### Band gaps for a set of crystals that contain silicon

For 10 crystals that contain silicon, the band gaps were calculated with HSE06, using the unnamed code, and are collected in the table below. The crystal structures were relaxed beforehand with PBEsol. The mean atomic mass is simply worked out from the formula, not obtained from the calculations.

```
crystal    structure  band gap (eV)  mean atomic mass (u)
Mn2SiGe         P2_1           0.00                    53
ZrSiO4         P-4m2           3.80                    31
Si3Ge3N8          Pm           4.83                    30
Hf2Si2SeS       P4mm           0.00                    87
SiO2          rutile           7.50                    20
TiSi2O6         C222           6.02                    22
Co2SiGe         P2_1           0.00                    55
HfPtSi          Pnma           0.00                   134
MnCo2Si      Heusler           0.00                    50
ZrSiO4         P-3m1           5.33                    31
```

- There is a general trend in the table. When the band gap is larger, the mean atomic mass is in most cases lower.
- Not every pair follows the tendency. ZrSiO4 (P-3m1) has the larger band gap (5.33 eV, compared with 4.83 eV for Si3Ge3N8), yet its mean atomic mass is higher (31 u, compared with 30 u).
- Among the crystals, 4 contain oxygen. Their mean band gap is 5.66 eV, while the other crystals have a mean of 0.81 eV.